Films that contain silicon: calculated surface energy, mean nearest-neighbour distance and ionisation energy

The following table summarises the surface energy, mean nearest-neighbour distance and ionisation energy obtained so far for 8 films that contain silicon. Every value comes from a calculation with PBEsol, run in VASP 6.6.1.

```
crystal         crystal structure    film  surface energy (J/m²)  mean nearest-neighbour distance (Å)  ionisation energy (eV)
Si2SnN4(010)               P2_1/m   4.6 Å                  2.273                                 1.73                    5.78
SiO2(100)                  rutile   8.4 Å                  1.331                                 1.74                    8.68
ZnSiN2(11-20)                 R3m   9.2 Å                  1.191                                 1.76                    5.45
SiGeO4(010)                  Cmmm   6.1 Å                  0.923                                 1.78                    8.01
SnSiO4(010)                  Cmmm  12.9 Å                  1.242                                 1.85                    7.32
Rb2SiF6(110)                Fm-3m   8.9 Å                  0.180                                 1.97                    8.11
Cu2SiSeS2(010)               Imm2  22.0 Å                  0.371                                 2.19                    4.58
Mg2Si(111)           antifluorite   7.3 Å                  0.677                                 2.70                    3.45
```

Among these crystals, Mg2Si(111) has the largest mean nearest-neighbour distance, at 2.70 Å, while Si2SnN4(010) has the smallest, at 1.73 Å. In most cases, the crystals whose mean nearest-neighbour distance is larger are those whose surface energy is lower. The comparison between Mg2Si(111) and Rb2SiF6(110) runs the other way. Although the mean nearest-neighbour distance of Mg2Si(111) is larger, at 2.70 Å against 1.97 Å, its surface energy is higher, at 0.677 J/m² against 0.180 J/m². Si2SnN4(010) and SiO2(100) have almost the same mean nearest-neighbour distance (1.73 Å and 1.74 Å), yet their surface energy differs clearly, at 2.273 J/m² and 1.331 J/m².